# Data on crystals of three elements: Fermi velocity, maximum atomic spin moment and density of states near the Fermi level

The table below lists the Fermi velocity, maximum atomic spin moment and density of states near the Fermi level of 16 crystals of three elements, calculated with SCAN in VASP. The crystal structures were relaxed with PBE before these calculations.

| crystal | structure | mean Fermi velocity (×10⁵ m/s) | max. spin moment of an atom (μB) | DOS within 0.2 eV of the Fermi level (states/eV per atom) |
|---|---|---|---|---|
| Al2CoCu | P4/mmm | 7.388 | 0.727 | 0.28 |
| RbMnTe2 | I-4m2 | 4.085 | 4.156 | 0.38 |
| TaCrN2 | P3m1 | 3.987 | 2.141 | 0.38 |
| HfVP2 | Imm2 | 2.279 | 0.868 | 0.41 |
| Fe2CoPd | P4/mmm | 4.652 | 3.117 | 0.44 |
| NiAg2Pt | P3m1 | 6.280 | 1.106 | 0.47 |
| MnNi2Ge | Heusler | 5.101 | 3.796 | 0.54 |
| CoCuPt2 | Pmmm | 4.946 | 2.242 | 0.57 |
| Fe2PdPt | P4/mmm | 4.918 | 3.265 | 0.61 |
| MnFeNi2 | P4/mmm | 4.334 | 3.667 | 0.67 |
| TaCoRe | P3m1 | 4.455 | 1.982 | 0.70 |
| Co2NiPt | P4/mmm | 3.683 | 2.144 | 0.70 |
| FeAuSe2 | R3m | 2.159 | 3.535 | 0.82 |
| TaCoMo | P3m1 | 3.984 | 1.958 | 0.93 |
| Fe2PtRu | P4/mmm | 2.598 | 3.364 | 0.97 |
| Co2PtRh | R-3m | 3.572 | 2.139 | 1.07 |

Of all entries, RbMnTe2 has the largest maximum atomic spin moment (4.156 μB) and Al2CoCu the smallest (0.727 μB). The maximum atomic spin moment and the density of states near the Fermi level show no clear relation in this table. The 3 crystals that contain manganese have a mean maximum atomic spin moment of 3.873 μB, while the others average 2.199 μB. Co2NiPt and Co2PtRh have nearly the same maximum atomic spin moment (2.144 μB and 2.139 μB) but clearly different values of density of states near the Fermi level (0.70 states/eV per atom and 1.07 states/eV per atom).